## Point defects in crystals that contain lithium compared by gap between filled and empty levels, change in volume per atom and distance to the site's neighbours

We ran PBE calculations in VASP for 9 point defects in crystals that contain lithium, and the table gives their gap between filled and empty levels, change in volume per atom and distance to the site's neighbours.

<table>
<tr><th>crystal</th><th>crystal structure</th><th>defect</th><th>gap between filled and empty levels (eV)</th><th>change in volume (%)</th><th>mean distance to neighbours (Å)</th></tr>
<tr><td>NaLiTa2O6</td><td>R3</td><td>K-doped, cell of 40 atoms</td><td>3.22</td><td>2.416</td><td>2.6328</td></tr>
<tr><td>LiH2N</td><td>Fddd</td><td>25% Si</td><td>0.53</td><td>22.552</td><td>1.5288</td></tr>
<tr><td>Li2ZnSnSe4</td><td>I-4</td><td>Fe-doped, cell of 32 atoms</td><td>0.34</td><td>−0.065</td><td>2.4248</td></tr>
<tr><td>LiLaSO</td><td>P4/nmm</td><td>12.5% Hf</td><td>0.28</td><td>−1.986</td><td>2.0559</td></tr>
<tr><td>CsLiSO4</td><td>P6_3</td><td>Ba-doped, cell of 28 atoms</td><td>0.20</td><td>−0.308</td><td>3.0531</td></tr>
<tr><td>Li16Nb2N8O</td><td>R-3</td><td>C-doped, cell of 27 atoms</td><td>0.00</td><td>2.157</td><td>2.1838</td></tr>
<tr><td>NaLiCl2O8</td><td>Amm2</td><td>Te-doped, cell of 24 atoms</td><td>0.00</td><td>9.107</td><td>1.8409</td></tr>
<tr><td>LiInO2</td><td>I4_1/amd</td><td>Sn-doped, cell of 32 atoms</td><td>0.00</td><td>1.805</td><td>2.1359</td></tr>
<tr><td>Li3BrCl2</td><td>P3m1</td><td>12.5% Se</td><td>0.00</td><td>−0.057</td><td>2.5664</td></tr>
</table>

Knowing the distance to the site's neighbours of a crystal in this table tells little about its gap between filled and empty levels.